This table covers 9 films that contain nickel. For each crystal it gives work function and mean nearest-neighbour distance. The values come from r2SCAN+rVV10 calculations run in the unnamed plane-wave code.

| crystal | crystal structure | film | work function (eV) | mean nearest-neighbour distance (Å) |
|---|---|---|---|---|
| NiRuSi4(101) | P4/mmm | 12.7 Å | 5.2 | 2.3018 |
| BeNi(110) | CsCl type | 5.5 Å | 5.2 | 2.2105 |
| NiCu2(110) | fluorite | 7.5 Å | 4.8 | 2.3278 |
| Ni3Si(311) | Cu3Au type | 5.2 Å | 4.7 | 2.3043 |
| NiGe(100) | Pnma | 5.3 Å | 4.7 | 2.3231 |
| Ga4Ni3(001) | C2/m | 9.1 Å | 4.6 | 2.3678 |
| Ni2SiGe(010) | Pmc2_1 | 11.2 Å | 4.5 | 2.2745 |
| NiIrSn4(101) | P4/mmm | 7.2 Å | 4.4 | 2.6709 |
| HfNiGe(110) | half-Heusler | 6.1 Å | 4.3 | 2.4404 |

The data show an inverse tendency. A larger mean nearest-neighbour distance generally comes with a smaller work function. Compare NiCu2(110) with Ni2SiGe(010). The mean nearest-neighbour distance is 2.3278 Å for NiCu2(110) and 2.2745 Å for Ni2SiGe(010), so it is larger for NiCu2(110). The work function is 4.8 eV for NiCu2(110) and 4.5 eV for Ni2SiGe(010), which is larger for NiCu2(110). The mean nearest-neighbour distance is largest for NiIrSn4(101) (2.6709 Å) and smallest for BeNi(110) (2.2105 Å).